The workflow computed elastic constant C13, Young's modulus and bulk modulus for 12 crystals that contain aluminium. It used MACE-MPA-0 as the method and MACE as the program. The results are collected in the following table.

| crystal | structure | C13 (GPa) | Young's modulus (GPa) | bulk modulus (GPa) |
|---|---|---|---|---|
| ZrTa8AlC6 | P-6m2 | 158.1 | 244.80 | 254.6 |
| Sc3AlGaN5 | R3m | 89.4 | 308.87 | 212.3 |
| LaAl3O6 | R3 | 90.8 | 244.82 | 188.1 |
| SrNbAl2O6 | P4/mmm | 105.3 | 304.11 | 186.2 |
| Al2Fe | I4/mmm | 98.0 | 237.00 | 140.6 |
| Sc2Al3Pd3 | P-4m2 | 89.8 | 101.14 | 114.5 |
| Al3CuP2Se2 | P-4m2 | 61.1 | 84.94 | 75.3 |
| BaAl2P2 | P6_3/mmc | 42.5 | 101.48 | 66.9 |
| AlInAs2 | P-4m2 | 54.5 | 69.21 | 63.9 |
| Al3Ga2Sb4As | R3m | 29.5 | 67.11 | 53.3 |
| AlIn3Sb3N | P3m1 | 31.2 | 15.38 | 46.6 |
| AlGaIn2Sb4 | P-42m | 37.7 | 54.03 | 45.8 |

The Young's modulus is highest for Sc3AlGaN5 (308.87 GPa) and lowest for AlIn3Sb3N (15.38 GPa). Sorting by Young's modulus gives a rough picture of the bulk modulus. Crystals with a higher Young's modulus mostly also have a higher bulk modulus. Compare SrNbAl2O6 with ZrTa8AlC6. The Young's modulus is 304.11 GPa for SrNbAl2O6 and 244.80 GPa for ZrTa8AlC6, so it is higher for SrNbAl2O6. The bulk modulus is 186.2 GPa for SrNbAl2O6 and 254.6 GPa for ZrTa8AlC6, which is lower for SrNbAl2O6.